The formation energy, Poisson's ratio and elastic constant C33 shown for the following 12 crystals of space group P3m1 that contain sulfur were obtained by calculation, with SevenNet-0 as the method and SevenNet 0.13.0 as the code. The mean atomic mass is not a result of the calculations. It follows directly from the formula.

| crystal | formation energy (eV/atom) | Poisson's ratio | C33 (GPa) | mean atomic mass (u) |
|---|---|---|---|---|
| Cd8Te4SeS3 | −0.53 | 0.38 | 60.8 | 99 |
| Mg3Se2S | −1.30 | 0.34 | 88.7 | 44 |
| Zn2CdHgS4 | −0.56 | 0.34 | 103.2 | 72 |
| ZnHgS2 | −0.43 | 0.34 | 98.4 | 83 |
| Zn5HgSe2S4 | −0.65 | 0.33 | 105.4 | 68 |
| Hg6SeS5 | −0.14 | 0.38 | 70.2 | 120 |
| Mg6TeSeS4 | −1.27 | 0.34 | 74.3 | 40 |
| CdHgS2 | −0.38 | 0.39 | 78.4 | 94 |
| Hg2SeS | −0.16 | 0.39 | 69.5 | 128 |
| Zn3BeS4 | −0.83 | 0.31 | 137.4 | 42 |
| Hg3TeSeS | −0.16 | 0.40 | 62.3 | 140 |
| CdCu3S4 | −0.23 | 0.41 | 105.5 | 54 |

As a rule, the mean atomic mass is lower where the elastic constant C33 is higher, though the trend is not strict. One exception is Zn2CdHgS4. Its elastic constant C33 of 103.2 GPa is higher than the 74.3 GPa of Mg6TeSeS4, but its mean atomic mass, 72 u, is higher than that of Mg6TeSeS4, 40 u. The same kind of exception appears for Zn5HgSe2S4 and Mg3Se2S. Of the two, Zn5HgSe2S4 has the higher elastic constant C33, 105.4 GPa against 88.7 GPa, but its mean atomic mass is higher: 68 u against 44 u for Mg3Se2S. Taking only the 4 crystals that contain zinc, the elastic constant C33 averages 111.1 GPa. The remaining crystals average 76.2 GPa.